Results for crystals that contain titanium: density of states near the Fermi level and Fermi velocity

The table lists the density of states near the Fermi level and Fermi velocity of 16 crystals that contain titanium, calculated with PW91 in FLEUR MaX-R8.1. The crystal structures had been relaxed beforehand with PBEsol. The column of mean atomic mass is derived from the chemical formula alone.

```
crystal  structure  DOS within 0.2 eV of the Fermi level (states/eV per atom)  mean atomic mass (u)  mean Fermi velocity (×10⁵ m/s)
TiAl2Rh       P3m1                                                      0.954                  51.2                            2.07
TiZn2Ni    Heusler                                                      0.507                  59.3                            2.89
TiVSi2        Immm                                                      0.636                  38.7                            4.12
TiH2      fluorite                                                      0.569                  16.6                            1.93
TiTaRu2     P4/mmm                                                      0.780                 107.7                            3.13
TiZn2Pd    Heusler                                                      0.506                  71.3                            3.14
TiCrH         Amm2                                                      0.762                  33.6                            3.51
Ti2ZnSn       Pmmm                                                      0.760                  70.0                            3.25
TiGa        P4/mmm                                                      0.692                  58.8                            4.26
TiWN2         P3m1                                                      0.227                  64.9                            2.53
Ti2CN        P-6m2                                                      0.356                  30.4                            4.47
Ti2RhRu     P4/mmm                                                      0.786                  74.9                            3.85
TiW2          Fmmm                                                      0.982                 138.5                            4.67
TiAl2Ag       P3m1                                                      0.918                  52.4                            2.37
TiAu2       I4/mmm                                                      0.565                 147.3                            2.27
ZrTiCu        I4mm                                                      0.605                  67.5                            3.49
```

The mean atomic mass and the density of states near the Fermi level do not appear to be related in any clear way here. Values of the density of states near the Fermi level range from 0.227 states/eV per atom for TiWN2 to 0.982 states/eV per atom for TiW2.